**Calculated ionisation energy, layer spacing, band gap and mean nearest-neighbour distance across sheets that contain silicon**

Using rVV10 in the unnamed code, we calculated the ionisation energy, layer spacing, band gap and mean nearest-neighbour distance of 10 sheets that contain silicon, and the results are listed below.

| crystal | form | ionisation energy (eV) | layer spacing (Å) | band gap (eV) | mean nearest-neighbour distance (Å) |
|---|---|---|---|---|---|
| SiSbTe3 | 4 layers | 4.9 | 7.0884 | 0.456 | 2.636 |
| Cr2SiGeTe6 | 2 layers | 5.2 | 6.9313 | 0.431 | 2.595 |
| CrSiTe3 | 3 layers | 5.2 | 6.9254 | 0.540 | 2.558 |
| SiTe2 | 2 layers | 5.1 | 6.8104 | 0.829 | 2.558 |
| Cr2SiGeSe6 | 2 layers | 5.7 | 6.5224 | 0.762 | 2.411 |
| ScSiSe3 | 2 layers | 6.2 | 6.6655 | 1.226 | 2.402 |
| In2SiS3 | 2 layers | 5.0 | 5.9088 | 1.872 | 2.400 |
| SiS2 | turned 180°, S over S | 6.6 | 6.3780 | 1.259 | 2.335 |
| SiP | 2 layers | 5.5 | 6.8003 | 1.344 | 2.291 |
| Al2Si4O11 | 2 layers | 7.1 | 9.3350 | 4.011 | 1.644 |

The table spans ionisation energy values from 4.9 eV for SiSbTe3 up to 7.1 eV for Al2Si4O11. Crystals with a higher ionisation energy tend to have a smaller mean nearest-neighbour distance, though there are exceptions.

Exceptions exist. For Cr2SiGeTe6, the ionisation energy is 5.2 eV and the mean nearest-neighbour distance 2.595 Å, for In2SiS3 they are 5.0 eV and 2.400 Å, so the ionisation energy of Cr2SiGeTe6 is higher while its mean nearest-neighbour distance is larger. Splitting the table, the 4 entries that contain tellurium come out at a mean ionisation energy of 5.1 eV, compared with 6.0 eV for the remainder.